Results: density and volume per atom of crystals of three elements

The table below lists the density and volume per atom of 9 crystals of three elements, as calculated with MACE-MPA-0 in MACE. The column of mean atomic mass is given for reference and follows from the formula alone.

```
crystal            density (g/cm³)  volume per atom (Å³)  mean atomic mass (u)
NbVN2 (Ama2)                   7.3                  9.76                    43
Hf3VO8 (Pmmm)                  9.4                 10.52                    60
HfTi3O8 (C2/m)                 5.6                 11.16                    38
Hf2Ta3C5 (I4/mmm)             13.7                 11.64                    96
KTaO3 (Fd-3m)                  5.9                 15.17                    54
BeCuS2 (P-4m2)                 3.5                 16.29                    34
YFeCu (Imma)                   6.9                 16.63                    69
Ba2SnO4 (I4/mmm)               6.4                 17.02                    65
SnSiO4 (P2_1)                  3.1                 18.75                    35
```

The lowest density was calculated for SnSiO4, 3.1 g/cm³, whereas Hf2Ta3C5 reaches the highest density in the set, 13.7 g/cm³. When the crystals are compared in pairs, the one with the higher density usually also has the higher mean atomic mass. Compare NbVN2 and Ba2SnO4: the density is higher for NbVN2 (7.3 g/cm³ against 6.4 g/cm³), whereas the mean atomic mass of NbVN2 is lower (43 u against 65 u). This does not follow the tendency. Ba2SnO4 is less dense than NbVN2 despite its heavier atoms. This follows from the larger volume per atom of Ba2SnO4, 17.02 Å³ against 9.76 Å³.